**Computed density of states near the Fermi level and work function of selected films with (001) faces**

Below are the density of states near the Fermi level and work function of 8 films with (001) faces, each obtained from a vdW-DF-cx calculation in VASP 6.6.1. Structures: relaxed with PBEsol before these calculations.

| crystal | crystal structure | film | DOS within 0.2 eV of the Fermi level (states/eV per atom) | work function (eV) |
|---|---|---|---|---|
| TiSi2(001) | Fddd | 8.5 Å | 0.73 | 3.8 |
| TiGe2(001) | Fddd | 10.9 Å | 0.72 | 4.2 |
| TiNi2Si3(001) | – | 8 Å, Ti at the surface | 0.70 | 4.4 |
| BaNiS2(001) | P4/nmm | 8.8 Å | 0.47 | 4.1 |
| CoNi2Si3(001) | – | 8 Å, Co at the surface | 0.42 | 4.7 |
| NiSi(001) | Pnma | 11.0 Å | 0.38 | 4.6 |
| Ni2PtSi3(001) | – | 8 Å, Pt at the surface | 0.38 | 4.9 |
| MoSi2(001) | I4/mmm | 11.7 Å | 0.33 | 4.6 |

A larger work function mostly goes with a lower density of states near the Fermi level in this table. One case against the trend: for CoNi2Si3(001) the work function is 4.7 eV and the density of states near the Fermi level is 0.42 states/eV per atom, for NiSi(001) the work function is 4.6 eV and the density of states near the Fermi level is 0.38 states/eV per atom. The larger work function here comes with the higher density of states near the Fermi level. Mean density of states near the Fermi level: 0.72 states/eV per atom for the 3 crystals that contain titanium, 0.40 states/eV per atom for the rest. TiSi2(001) has the highest density of states near the Fermi level in the table (0.73 states/eV per atom), and MoSi2(001) has the lowest density of states near the Fermi level (0.33 states/eV per atom).